### Calculated maximum gap near the Fermi level and maximum atomic spin moment for point defects in crystals that contain tantalum

Below are maximum gap near the Fermi level and maximum atomic spin moment for 9 point defects in crystals that contain tantalum. They come from calculations with PBE, carried out in SIESTA. These calculations start from structures relaxed earlier with PBEsol.

| crystal | crystal structure | defect | max. gap near the Fermi level (eV) | max. spin moment of an atom (μB) |
|---|---|---|---|---|
| LuTaO4 | P2/c | Ta vacancy, cell of 23 atoms | 2.859 | 1.07 |
| MgTa2O6 | Pmn2_1 | Ta vacancy, cell of 35 atoms | 2.602 | 0.93 |
| LiTaO3 | R3c | 4.17% N | 2.087 | 0.75 |
| Li7TaO6 | R3 | 16.7% N | 2.780 | 0.67 |
| Lu2TaNbO8 | P2 | Lu vacancy (site 2 of 2), cell of 23 atoms | 2.918 | 0.56 |
| TaInO4 | P2/c | In-on-Ta antisite, cell of 24 atoms | 3.448 | 0.39 |
| Ba2LaTaO6 | C2/m | Ag-doped, cell of 40 atoms | 3.244 | 0.32 |
| NaLiTa2O6 | R3 | Ti-doped, cell of 40 atoms | 3.022 | 0.13 |
| Li2TaNbO6 | R3 | Li vacancy (site 1 of 2), cell of 39 atoms | 3.218 | 0.13 |

Crystals with a larger maximum atomic spin moment tend to have a smaller maximum gap near the Fermi level, though not in every case. The In-on-Ta antisite in TaInO4 and Ti-doped NaLiTa2O6 go against this tendency. The In-on-Ta antisite in TaInO4 has the larger maximum atomic spin moment (0.39 μB against 0.13 μB), yet its maximum gap near the Fermi level is larger (3.448 eV against 3.022 eV). The same kind of departure appears for the Ta vacancy in LuTaO4 and LiTaO3 with 4.17% N. Here the Ta vacancy in LuTaO4 reaches a larger maximum atomic spin moment, 1.07 μB as opposed to 0.75 μB, and still its maximum gap near the Fermi level is larger, at 2.859 eV compared with 2.087 eV for LiTaO3 with 4.17% N. The In-on-Ta antisite in TaInO4 has the largest maximum gap near the Fermi level here, at 3.448 eV, and LiTaO3 with 4.17% N the smallest, at 2.087 eV.